Ran 10 crystals that contain carbon in MACE with MACE-MPA-0. The table lists the resulting longitudinal speed of sound, Poisson's ratio, density and maximum zone-centre phonon frequency without LO shift.

```
crystal    structure  longitudinal speed of sound (km/s)  Poisson's ratio  density (g/cm³)  max. phonon at Γ, no LO shift (cm⁻¹)
Hf3TiC4        Pm-3m                                7.01            0.204             10.8                                 606.0
HfNbC2        P4/mmm                                7.42            0.231             10.2                                 589.1
Zr6AlSiC4      P-6m2                                7.53            0.230              5.8                                 587.9
TaNbC           P3m1                                5.92            0.322             11.4                                 559.6
Hf2NbCN2        I4mm                                6.38            0.285             11.6                                 536.8
TiNbCN        P4/mmm                                8.91            0.268              6.6                                 530.7
Ge4SnC          P2_1                                4.21            0.340              5.7                                 471.5
NbWC            P3m1                                5.23            0.377             12.2                                 445.7
CrC          WC type                                8.40            0.311              6.5                                 410.9
In4C3           R-3m                                3.60            0.343              6.8                                 350.3
```

Most crystals here follow one pattern. The higher the Poisson's ratio, the lower the maximum zone-centre phonon frequency without LO shift. A few break it. TaNbC is an exception with respect to TiNbCN. Its Poisson's ratio is higher (0.322 against 0.268), but its maximum zone-centre phonon frequency without LO shift is higher (559.6 cm⁻¹ against 530.7 cm⁻¹).

A further exception is Ge4SnC versus CrC. Ge4SnC has Poisson's ratio 0.340 and maximum zone-centre phonon frequency without LO shift 471.5 cm⁻¹. CrC has Poisson's ratio 0.311 and maximum zone-centre phonon frequency without LO shift 410.9 cm⁻¹. The higher Poisson's ratio goes with the higher maximum zone-centre phonon frequency without LO shift here too. Of these crystals, 3 contain hafnium. Their Poisson's ratios average 0.240, against 0.313 for the others. NbWC has the highest Poisson's ratio in the table, 0.377. Hf3TiC4 has the lowest, 0.204.